### Mean nearest-neighbour distance and lattice parameter c of crystals of space group Cc that contain oxygen

This table holds calculated mean nearest-neighbour distance and lattice parameter c of 6 crystals of space group Cc that contain oxygen. Method: LDA, program: CP2K.

| crystal | mean nearest-neighbour distance (Å) | c (Å) |
|---|---|---|
| TiGeN2O | 1.778 | 5.176 |
| Na4CuO3 | 2.051 | 5.552 |
| Na4GeO3 | 2.038 | 5.630 |
| Na4SnO3 | 2.137 | 5.770 |
| Na4PbO3 | 2.178 | 5.816 |
| BiSbN2O | 2.120 | 5.826 |

Where the mean nearest-neighbour distance is larger, the lattice parameter c is usually larger too. Compare Na4CuO3 and Na4GeO3: the mean nearest-neighbour distance is larger for Na4CuO3 (2.051 Å, against 2.038 Å), but the lattice parameter c is smaller (5.552 Å, against 5.630 Å). Of all crystals here, BiSbN2O has the largest lattice parameter c and TiGeN2O the smallest. Down one group the lattice parameter c rises steadily, as the series Na4GeO3 5.630 Å, Na4SnO3 5.770 Å, Na4PbO3 5.816 Å shows.